A table of density, band gap and mean nearest-neighbour distance for crystals of four elements

Each of the 8 crystals of four elements in this table has its density, band gap and mean nearest-neighbour distance from a rev-vdW-DF2 calculation run in VASP.

```
crystal,structure,density (g/cm³),band gap (eV),mean nearest-neighbour distance (Å)
VMoSe2S2,P-6m2,5.5,0.000,2.4493
TaSi5Ge3C3,P3m1,5.3,0.000,2.1573
Cd4SnSeS4,R3m,5.9,0.000,2.7631
Al2TlAsC,P4mm,5.5,0.000,2.2735
SnPbSeC,R3m,6.7,0.160,2.4652
In2Bi2Te3S3,Pm,6.5,0.360,2.7745
GePbSeS,Amm2,6.7,0.713,2.6568
WMo3Te5Se3,Pm,7.8,0.753,2.6226
```

As a rule, though not without exceptions, the density is higher where the band gap is larger. In2Bi2Te3S3 and SnPbSeC do not fit the pattern. The band gap of In2Bi2Te3S3, 0.360 eV, is larger than that of SnPbSeC, 0.160 eV, but its density is lower: 6.5 g/cm³ versus 6.7 g/cm³.